Table of minimum direct gap and effective electron mass for crystals that contain silicon

For 16 crystals that contain silicon, this entry gives minimum direct gap and effective electron mass as obtained from revTPSS calculations in VASP. Structural relaxation preceded these calculations and was done with PBE.

```
crystal	structure	minimum direct gap (eV)	electron mass (mₑ)
LuYSi2O7	C2/m	4.95	0.469
YAlSi2O7	C2/m	4.94	0.468
Sc2SiGeO7	Cm	4.74	2.250
TaAlSi2O8	I-4m2	4.31	1.253
TaInSi2O8	I-4m2	3.93	1.415
ScTaSi2O8	I-4m2	3.89	1.721
HfSi3O8	Cmmm	3.43	0.733
Si3SnO8	Cmmm	3.23	0.324
Li2In2SiGe3O12	P1	3.01	0.353
Mg2SiSnN4	C2	2.14	0.233
Si3CO8	Cmmm	2.05	0.479
La3Si2N3O4	Immm	1.40	0.462
Mg2SiSnAs4	C2	1.06	0.098
Si9Ge5	Cm	0.90	0.249
Si9Ge5	R3m	0.90	0.259
SiGe2Sn3N8	Pm	0.89	0.182
```

Between SiGe2Sn3N8, at 0.89 eV, and LuYSi2O7, at 4.95 eV, lie all other minimum direct gaps of the table. A larger minimum direct gap goes, on the whole, with a larger effective electron mass. Against the trend, LuYSi2O7 combines a larger minimum direct gap than ScTaSi2O8 (4.95 eV versus 3.89 eV) with a smaller effective electron mass (0.469 mₑ versus 1.721 mₑ). Averaged over the 11 crystals that contain oxygen, the minimum direct gap is 3.63 eV, against 1.18 eV for the rest.